The following table gives calculated values for the volume per atom and formation energy of 9 crystals of space group P3m1. All values come from PBEsol calculations performed in GPAW 26.7.0.

```
crystal	volume per atom (Å³)	formation energy (eV/atom)
ScZrHf3AlN2	16.5	-1.0631
MgCd5S6	24.3	-0.7720
TiTaMoC3	10.3	-0.5438
ScAlIn2As4	26.7	-0.3745
TiAlCo8Mo2	11.7	-0.1436
AlBAs2	18.1	0.0260
GaBSb2	22.8	0.2954
Sn2C	20.2	0.5989
GeSnC	18.0	0.6239
```

At the upper end of the range of formation energies stands GeSnC with 0.6239 eV/atom, and at the lower end ScZrHf3AlN2 with −1.0631 eV/atom. In these data the volume per atom shows no consistent dependence on the formation energy. Splitting the table into the 3 crystals that contain carbon and the remainder gives mean formation energies of 0.2263 eV/atom and −0.3386 eV/atom, respectively.